### A table of change in volume per atom and distance to the site's neighbours for point defects in crystals that contain titanium

The table below lists the change in volume per atom and distance to the site's neighbours of 7 point defects in crystals that contain titanium, and every value in it was calculated with r2SCAN in GPAW 26.7.0.

| crystal | crystal structure | defect | change in volume (%) | mean distance to neighbours (Å) |
|---|---|---|---|---|
| Ti3SiC2 | P6_3/mmc | 25% N | -1.6 | 2.1276 |
| Ti2PBr | P-6m2 | 25% S | -3.1 | 2.6100 |
| TiTa3Si8 | C222 | 12.5% As | 2.7 | 2.7535 |
| Ti3IrSi4 | Pm | 25% Ga | 2.0 | 2.6123 |
| ZrTiPt2Si2 | Pmn2_1 | Sn-doped, cell of 24 atoms | 2.8 | 2.7580 |
| Ti3Ir | Pm-3n | 25% Cd | 2.9 | 2.8912 |
| Ti3Au | Pm-3n | Pt-doped, cell of 32 atoms | -0.4 | 2.8137 |

If we sort the table by change in volume per atom, Ti3Ir with 25% Cd comes out on top with 2.9 %, and Ti2PBr with 25% S sits at the bottom with -3.1 %. The change in volume per atom and the distance to the site's neighbours generally go up together here: where the change in volume per atom is larger, the distance to the site's neighbours is usually larger too. The comparison of TiTa3Si8 with 12.5% As with Pt-doped Ti3Au goes against the trend. Although TiTa3Si8 with 12.5% As has the larger change in volume per atom of the two, 2.7 % rather than -0.4 %, its distance to the site's neighbours is smaller: 2.7535 Å against 2.8137 Å.